The table lists the maximum atomic spin moment and volume per atom of 8 crystals that contain tungsten, calculated with PBE+D3(BJ) in VASP.

```
crystal            max. spin moment of an atom (μB)  volume per atom (Å³)
V2WMoO10 (P-4)                                0.895                  13.5
V2WMoS8 (P-6m2)                               0.699                  16.9
Ti2ReWS8 (P3m1)                               0.446                  17.7
V3WSe4S4 (P-6m2)                              0.792                  18.1
V2W2Se5S3 (P3m1)                              0.770                  18.5
VWSe3S (P3m1)                                 0.827                  18.9
VWMo2Se8 (P-6m2)                              0.813                  19.6
Re2W2TeSe7 (P3m1)                             0.394                  20.3
```

The data give no clear link between the volume per atom and the maximum atomic spin moment. For the 3 crystals that contain molybdenum, the maximum atomic spin moment averages 0.802 μB, compared with 0.646 μB for the rest. V2WMoO10 has the largest maximum atomic spin moment in the table at 0.895 μB, while Re2W2TeSe7 has the smallest at 0.394 μB.